Each of the 8 crystals that contain carbon in the table was calculated with PBE using VASP, and the columns give their longitudinal speed of sound and Poisson's ratio.

| crystal | longitudinal speed of sound (km/s) | Poisson's ratio |
|---|---|---|
| TiTaC2 (P4/mmm) | 7.7 | 0.2007 |
| Si4Ge3C (P-43m) | 6.8 | 0.2121 |
| TiWC2 (P4/mmm) | 7.7 | 0.2200 |
| Ta4C3N (Pm-3m) | 6.5 | 0.2402 |
| ScZrRu6C2 (P4/mmm) | 7.0 | 0.2431 |
| Ta4SiC3 (Pm-3m) | 6.0 | 0.2487 |
| TaNbC2 (P-6m2) | 6.4 | 0.3172 |
| Co3PbC (Pm-3m) | 5.0 | 0.3177 |

Of the crystals listed, Co3PbC has the highest Poisson's ratio, 0.3177, and TiTaC2 the lowest, 0.2007. The longitudinal speed of sound and the Poisson's ratio run roughly against each other: a higher longitudinal speed of sound usually comes with a lower Poisson's ratio. An exception is found in TiWC2 and Si4Ge3C, where the crystal with the higher longitudinal speed of sound, TiWC2 (7.7 km/s against 6.8 km/s), has the higher Poisson's ratio, 0.2200 against 0.2121. Although the longitudinal speed of sound is almost equal for Ta4C3N (6.5 km/s) and TaNbC2 (6.4 km/s), the Poisson's ratio differs markedly, 0.2402 against 0.3172.